## Computed minimum direct gap, ionisation energy and electron affinity across films with (11-20) faces

Here you will find 16 films with (11-20) faces together with their minimum direct gap, ionisation energy and electron affinity. Every value comes from a PBEsol calculation run in GPAW.

| crystal | crystal structure | film | minimum direct gap (eV) | ionisation energy (eV) | electron affinity (eV) |
|---|---|---|---|---|---|
| SrCd2SbP(11-20) | – | 9 Å, P at the surface | 0.511 | 3.7 | 3.185 |
| ScAlN2(11-20) | R-3m | 6.1 Å | 1.607 | 3.9 | 2.654 |
| Si2GeC(11-20) | P6_3mc | 8.6 Å | 0.204 | 4.5 | 4.344 |
| VGaC2(11-20) | R3m | 9.9 Å | 0.719 | 4.5 | 3.937 |
| Pb3Se2S(11-20) | P-3m1 | 8.5 Å | 1.135 | 4.6 | 3.586 |
| Na2HCl(11-20) | – | 7 Å, Cl at the surface | 3.354 | 4.8 | 1.455 |
| Si3Sn(11-20) | R3m | 6.0 Å, H-capped | 1.373 | 4.8 | 3.415 |
| InAlSb2(11-20) | P3m1 | 11.2 Å | 1.140 | 4.8 | 3.981 |
| Hg2Pb3Te5(11-20) | – | 11 Å, Hg at the surface | 0.648 | 4.8 | 4.615 |
| Al3SbAs2(11-20) | P3m1 | 8.3 Å | 1.101 | 5.1 | 4.317 |
| MgZnCdO3(11-20) | P3m1 | 4.6 Å | 1.206 | 5.5 | 4.299 |
| MgZnO2(11-20) | R3m | 9.7 Å | 1.968 | 5.6 | 3.692 |
| AlP(11-20) | wurtzite | 11.6 Å | 1.726 | 5.8 | 4.059 |
| LiGaS2(11-20) | – | 8 Å, S at the surface | 2.044 | 5.9 | 3.895 |
| MgZn2HgS4(11-20) | P3m1 | 5.9 Å | 2.233 | 6.1 | 3.891 |
| MgS(11-20) | wurtzite | 10.1 Å | 3.376 | 6.5 | 3.103 |

Of all entries, Si2GeC(11-20) has the smallest minimum direct gap and MgS(11-20) the largest, at 0.204 eV and 3.376 eV respectively. Crystals with a larger minimum direct gap tend to have a higher ionisation energy as well, though not in every case. One exception is ScAlN2(11-20). Its minimum direct gap is larger than that of Hg2Pb3Te5(11-20) (1.607 eV against 0.648 eV), yet its ionisation energy is lower (3.9 eV against 4.8 eV). The 4 crystals that contain sulfur have a mean minimum direct gap of 2.197 eV. The others average 1.296 eV. Although Na2HCl(11-20) and MgS(11-20) match closely in minimum direct gap, at 3.354 eV and 3.376 eV, they differ clearly in ionisation energy, at 4.8 eV and 6.5 eV.